**Change in volume per atom and substitution energy computed for point defects in crystals that contain arsenic**

The table below lists the change in volume per atom and substitution energy of 11 point defects in crystals that contain arsenic, calculated with SevenNet-0 in SevenNet 0.13.0.

\begin{tabular}{lrrrr}
\hline
crystal & crystal structure & defect & change in volume (\%) & substitution energy (eV) \\
\hline
GaAs & wurtzite & P-doped, cell of 36 atoms & -0.793 & -0.161 \\
AlGaAsP & P3m1 & In-doped, cell of 32 atoms & 1.431 & 0.539 \\
Ga5AsP4 & I-4 & Ge-doped, cell of 40 atoms & 0.004 & 0.731 \\
FeAs2 & Pnnm & Co-doped, cell of 24 atoms & 0.254 & -0.121 \\
Al2In3SbAs4 & R3m & Mg-doped, cell of 30 atoms & 0.865 & -0.346 \\
Li2Mg3As2S & P4/mmm & Ge-doped, cell of 32 atoms & -0.073 & 1.034 \\
AlNi4As3 & P-6m2 & Ge-doped, cell of 32 atoms & 0.253 & 0.344 \\
MgCuAs & P4/nmm & Be-doped, cell of 24 atoms & -0.860 & 0.381 \\
Ba2ZnAsN & P2\_1/m & Cu-doped, cell of 40 atoms & -0.602 & 0.536 \\
In2SbAs & R3m & Sn-doped, cell of 28 atoms & 0.708 & 0.354 \\
Al2AsP & P-3m1 & Be-doped, cell of 48 atoms & -0.710 & 0.944 \\
\hline
\end{tabular}

Of all entries, In-doped AlGaAsP shows the largest change in volume per atom, 1.431 %, and Be-doped MgCuAs the smallest, −0.860 %. The substitution energy and the change in volume per atom appear to be unrelated in this table. Although In-doped AlGaAsP and Cu-doped Ba2ZnAsN have nearly the same substitution energy (0.539 eV and 0.536 eV), their change in volume per atom differs markedly (1.431 % and −0.602 %).

Only neutral defects are treated, and their energies are referenced to the pure elements, with which atoms are exchanged.